## Values of mean nearest-neighbour distance and density for a set of crystals of space group Amm2 that contain nitrogen

Here are 12 crystals of space group Amm2 that contain nitrogen with their mean nearest-neighbour distance and density, calculated with r2SCAN using VASP. The mean atomic mass in the table is not a calculated result. It follows directly from the formula.

```
crystal      mean atomic mass (u)  mean nearest-neighbour distance (Å)  density (g/cm³)
TaW2N3                      98.44                                 2.20           15.673
VW2CN2                      76.44                                 2.14           12.935
TiW2CN2                     75.93                                 2.16           12.357
TaNb2N3                     68.13                                 2.22           10.430
TaNbVN3                     61.14                                 2.16           10.015
TaNb4CN4                    62.06                                 2.22            9.395
Zr2HfTiN2                   72.80                                 2.18            8.070
TiNbMoN3                    46.46                                 2.17            7.568
Sc2TaNbN4O2                 45.18                                 1.95            4.584
YSc4InN6                    38.97                                 2.16            4.522
SrCa3Zn2N4                  39.46                                 2.07            3.877
Al8SiCS2N4                  23.51                                 2.01            2.836
```

Broadly speaking, a crystal with a higher density also has a higher mean atomic mass, but the pattern is not strict. TaNbVN3 and Zr2HfTiN2 go the other way. The density is 10.015 g/cm³ for TaNbVN3 and 8.070 g/cm³ for Zr2HfTiN2, so higher for TaNbVN3, but the mean atomic mass of TaNbVN3 is lower, 61.14 u against 72.80 u. The lower density of Zr2HfTiN2 comes entirely from the space its atoms occupy. Each takes 15.0 Å³ on average, while those of TaNbVN3 take 10.1 Å³, and this difference outweighs the heavier atoms of Zr2HfTiN2. Looking at density, TaW2N3 comes out highest at 15.673 g/cm³ and Al8SiCS2N4 lowest at 2.836 g/cm³. On average, the density is 13.655 g/cm³ for the 3 crystals that contain tungsten and 6.811 g/cm³ for the others.